How films that contain sulfur compare in electron affinity and minimum direct gap

The table below lists the electron affinity and minimum direct gap of 9 films that contain sulfur, all calculated with LDA in GPAW. The atomic positions and cell shapes were taken from HSE06 relaxations done beforehand.

| crystal | crystal structure | film | electron affinity (eV) | minimum direct gap (eV) |
|---|---|---|---|---|
| Ba2SrS3(010) | Immm | 9.3 Å | 2.48 | 2.050 |
| MgS(11-20) | wurtzite | 10.1 Å | 3.49 | 3.171 |
| Cu2SiS3(110) | Cmc2_1 | 16.3 Å | 4.01 | 1.587 |
| ZnAlPS(11-20) | R3m | 9.6 Å | 4.21 | 1.975 |
| BeAg2SnS4(100) | I-4 | 14.1 Å | 4.22 | 1.331 |
| Sc2TeS2(010) | Immm | 5.1 Å | 4.26 | 1.781 |
| Bi2SO2(001) | Pnnm | 9.5 Å | 4.41 | 0.323 |
| AgSbS(100) | Pnma | 12.3 Å | 4.60 | 0.522 |
| CdHgS2(100) | Pna2_1 | 14.3 Å | 5.24 | 0.695 |

Crystals with a larger electron affinity tend to have a smaller minimum direct gap. The rule does not hold for every pair. CdHgS2(100) has a larger electron affinity than Bi2SO2(001) (5.24 eV against 4.41 eV), yet a larger minimum direct gap (0.695 eV against 0.323 eV). No other crystal in the table reaches the electron affinity of CdHgS2(100), 5.24 eV, and none falls below that of Ba2SrS3(010), 2.48 eV.